We start with 18 point defects in crystals that contain silicon. Their distance to the site's neighbours and change in volume per atom were calculated with r2SCAN in the unnamed plane-wave code, and the table shows the results.

```
crystal      crystal structure                                                            defect  mean distance to neighbours (Å)  change in volume (%)
Y2Si2O7                   C2/m                                                          16.7% Sc                             2.13                -2.340
VSiC2                     P3m1                                         B-doped, cell of 32 atoms                             1.77                -2.116
Hf3Co2Si3                 Cmcm                                                          16.7% Ti                             3.00                -1.532
SiGe               zinc blende                                         H-doped, cell of 54 atoms                             2.45                -0.798
Si2Ge3Sn                 I-4m2  P-doped, +1% biaxial strain in the (001) plane, cell of 30 atoms                             2.49                -0.509
Si3Ge2                    C2/m                                        As-doped, cell of 40 atoms                             2.47                -0.208
Si3Ge2C                     Cm                                                          8.33% As                             2.39                 0.173
NiPd2Pt5Si8                 Pm                                                          6.25% Ga                             2.61                 0.287
Si5Ge7Sn2                  R3m                                        Al-doped, cell of 42 atoms                             2.47                 0.288
TaSi4C5                   P3m1                                        Ga-doped, cell of 70 atoms                             2.03                 0.471
SiC                zinc blende                                        Cu-doped, cell of 54 atoms                             2.00                 0.472
Co3NiSi8                  Cmmm                                                          6.25% Ge                             2.34                 0.976
WSi4C5                     R3m                                        Ga-doped, cell of 40 atoms                             2.01                 1.007
MoSi7C8                    R3m                                                          14.3% Ga                             2.00                 2.271
SiO2                  P4_2/mnm                                        Li-doped, cell of 24 atoms                             1.91                 2.291
Si3N4                   P6_3/m                                        Nb-doped, cell of 42 atoms                             1.97                 2.478
Si                        Ia-3                                                          6.25% Bi                             2.71                 5.223
Si5PbN8                   R-3m                                         O-doped, cell of 28 atoms                             2.18                15.284
```

There is no obvious tendency connecting change in volume per atom and distance to the site's neighbours in this table, so one cannot be used to guess the other. At one end of the range is O-doped Si5PbN8, whose change in volume per atom is largest in the table at 15.284 %, and at the other end is Y2Si2O7 with 16.7% Sc, whose change in volume per atom is smallest, at -2.340 %.